The table lists the gap between filled and empty levels and defect formation energy of 10 point defects in crystals that contain cadmium, as calculated with PBE in GPAW.

```
crystal,crystal structure,defect,gap between filled and empty levels (eV),defect formation energy (eV)
Mg3Cd3Te2SeS3,P31m,"Te-on-S antisite, cell of 36 atoms",1.130,0.61
Li4ZnCd3As4,P-43m,"As vacancy, cell of 23 atoms",0.000,2.25
CdPtF6,R-3,"Pt interstitial, cell of 33 atoms",1.105,2.96
Cd2TeSe,P-4m2,"Te vacancy, cell of 31 atoms",0.897,2.34
CdHgSeS,R3m,"Hg vacancy, cell of 27 atoms",0.000,2.61
CdZnS2,Pm,"Zn-on-S antisite (site 5 of 6), cell of 24 atoms",0.000,3.97
Mg2CdO3,I-4m2,"Mg vacancy, cell of 29 atoms",0.000,8.19
Zn4CdSeS4,Imm2,"Zn vacancy (site 2 of 4), cell of 29 atoms",0.000,4.04
MgZnCd2Se4,I-4,"Mg-on-Zn antisite, cell of 32 atoms",1.217,-1.11
Zn3Cd2S5,R3m,"Zn interstitial, cell of 31 atoms",0.743,2.21
```

A nearly equal defect formation energy (2.25 eV and 2.21 eV) does not imply a similar gap between filled and empty levels, as is seen for the As vacancy in Li4ZnCd3As4 and the Zn interstitial in Zn3Cd2S5, with 0.000 eV and 0.743 eV. When the crystals are compared by defect formation energy, those with the higher values are mostly found to have a smaller gap between filled and empty levels. The Pt interstitial in CdPtF6 and the As vacancy in Li4ZnCd3As4 go against this. Although the defect formation energy of the Pt interstitial in CdPtF6 (2.96 eV) is higher than that of the As vacancy in Li4ZnCd3As4 (2.25 eV), a larger gap between filled and empty levels is obtained for the Pt interstitial in CdPtF6: 1.105 eV against 0.000 eV. The energies listed are for neutral defects. Atoms removed or added are exchanged with the pure elements.